Below are distance to the site's neighbours, change in volume per atom and density of states near the Fermi level of 12 point defects in crystals that contain cobalt, calculated with PBE using the unnamed code.

| crystal | crystal structure | defect | mean distance to neighbours (Å) | change in volume (%) | DOS within 0.4 eV of the Fermi level (states/eV per atom) |
|---|---|---|---|---|---|
| CoNi3Si8 | Pmmm | Sn-doped, cell of 24 atoms | 2.4886 | 3.7 | 0.2 |
| Fe2Co3Ni3 | Pmmm | 16.7% Mn | 2.5423 | 1.3 | 1.0 |
| Co2Ni2Ru | R-3m | 25% Mn | 2.5366 | -0.1 | 1.3 |
| Ti4Co7Ge6 | Im-3m | 14.3% Au | 2.5487 | 4.7 | 0.8 |
| Zr3Co2Ni2Si5 | Pmm2 | 25% Mn | 2.5383 | 0.3 | 0.4 |
| Lu2Ga8Co | P4/mmm | 12.5% Al | 2.4925 | -0.5 | 0.3 |
| Al3CoNiPt | C2/m | Au-doped, cell of 24 atoms | 2.7815 | 1.0 | 0.5 |
| CoPtSi4 | R-3m | 25% Ga | 2.5713 | 1.1 | 0.3 |
| V2CoNiSi2 | P-4m2 | Cr-doped, cell of 24 atoms | 2.5972 | 0.2 | 0.6 |
| Mn2FeCo3Ni6 | Pmm2 | 16.7% Li | 2.5352 | 0.9 | 1.1 |
| CoAs | Pnma | Sn-doped, cell of 32 atoms | 2.5470 | 1.4 | 0.6 |
| CoNi3Si4 | R3 | C-doped, cell of 32 atoms | 2.5420 | -1.2 | 0.4 |

There is no clear relation between the distance to the site's neighbours and the change in volume per atom in this table. The distance to the site's neighbours of Sn-doped CoAs and C-doped CoNi3Si4 is nearly the same, 2.5470 Å vs 2.5420 Å, while the change in volume per atom is 1.4 % vs -1.2 %. Au-doped Al3CoNiPt has the largest distance to the site's neighbours (2.7815 Å), Sn-doped CoNi3Si8 the smallest (2.4886 Å).